For 6 crystals that contain sulfur, the density, volume per atom and formation energy given below were calculated with PBE+D3(BJ), using VASP.

| crystal | structure | density (g/cm³) | volume per atom (Å³) | formation energy (eV/atom) |
|---|---|---|---|---|
| NaLiNbS2 | P3m1 | 3.35 | 18.530 | -0.9738 |
| VMoS4 | Pmma | 4.54 | 16.758 | -0.9821 |
| As2SeSI2 | Pmn2_1 | 5.24 | 27.170 | -0.3365 |
| HfSn3Se3S5 | Pm | 5.46 | 23.632 | -0.7151 |
| ReMoS4 | Cm | 6.66 | 17.052 | -0.7055 |
| Bi2Sb2Te5S | C2/m | 7.07 | 31.295 | -0.2002 |

The highest and lowest values of the density are those of Bi2Sb2Te5S (7.07 g/cm³) and NaLiNbS2 (3.35 g/cm³). A higher density tends to accompany a higher formation energy, though not in every case. Contrary to this tendency, the formation energy of VMoS4 (-0.9821 eV/atom) is lower than that of NaLiNbS2 (-0.9738 eV/atom), even though the density of VMoS4 (4.54 g/cm³) is higher than that of NaLiNbS2 (3.35 g/cm³).